# Crystals that contain barium: minimum optical phonon frequency and volume per atom

For 8 crystals that contain barium we ran PET-OMAD-S calculations in UPET. The table shows the resulting minimum optical phonon frequency and volume per atom. Unlike the other columns, the mean atomic mass is taken from the formula and not from the calculations.

| crystal | structure | mean atomic mass (u) | min. optical phonon at Γ (cm⁻¹) | volume per atom (Å³) |
|---|---|---|---|---|
| Ba2ZrTiO6 | P4mm | 51.0 | 85.0 | 13.73 |
| BaN2 | I4/mmm | 55.1 | 218.6 | 17.94 |
| BaC2 | C2/m | 53.8 | 173.3 | 22.75 |
| BaO | P6_3/mmc | 76.7 | 73.0 | 24.39 |
| Ba2ZrS4 | I4/mmm | 70.6 | 48.4 | 27.09 |
| Ba2ZrTiTe6 | P-3m1 | 117.9 | -33.4 | 31.42 |
| BaGe | Cmcm | 105.0 | 61.3 | 31.89 |
| CsBaInP2 | P-4m2 | 89.4 | -41.4 | 40.41 |

On the whole, a larger volume per atom goes with a lower minimum optical phonon frequency in this table. Expect some exceptions. Not every pair follows this. For BaN2 the volume per atom is 17.94 Å³ and the minimum optical phonon frequency is 218.6 cm⁻¹. For Ba2ZrTiO6 they are 13.73 Å³ and 85.0 cm⁻¹. So the larger volume per atom here comes with the higher minimum optical phonon frequency. In the table below, a negative phonon frequency stands for an imaginary one. An imaginary frequency means the structure is not stable in this form.